We calculated the electron affinity, ionisation energy and band gap for 9 films with (110) faces using LDA in PySCF, and the results are gathered in the table. Be aware that the structures were not relaxed with the same method. The relaxation was done earlier with PBE.

```
crystal     crystal structure                     film  electron affinity (eV)  ionisation energy (eV)  band gap (eV)
CaSe(110)           rock salt                   10.5 Å                   2.931                   4.431           1.50
GaAs(110)                   –  10 Å, As at the surface                   4.230                   5.009           0.78
AlSb(110)         zinc blende                    8.8 Å                   4.259                   5.054           0.79
BSb(110)                    –   8 Å, Sb at the surface                   4.732                   5.065           0.33
BAs(110)          zinc blende                   10.2 Å                   4.848                   5.329           0.48
CdTe(110)         zinc blende                    9.4 Å                   4.105                   5.479           1.37
SnSeS(110)               Imma                    5.4 Å                   5.098                   5.767           0.67
AlP(110)          zinc blende                    5.8 Å                   5.556                   5.901           0.35
BP(110)           zinc blende                    6.4 Å                   5.356                   5.924           0.57
```

There is a general tendency for a larger electron affinity to go with a higher ionisation energy. Do not expect it to hold for every pair. A case that breaks the pattern is AlSb(110). Its electron affinity of 4.259 eV is larger than the 4.105 eV of CdTe(110), and yet its ionisation energy, at 5.054 eV, is lower than the 5.479 eV of CdTe(110). The highest ionisation energy in the table belongs to BP(110), at 5.924 eV. At the other end, CaSe(110) has the lowest ionisation energy, at 4.431 eV.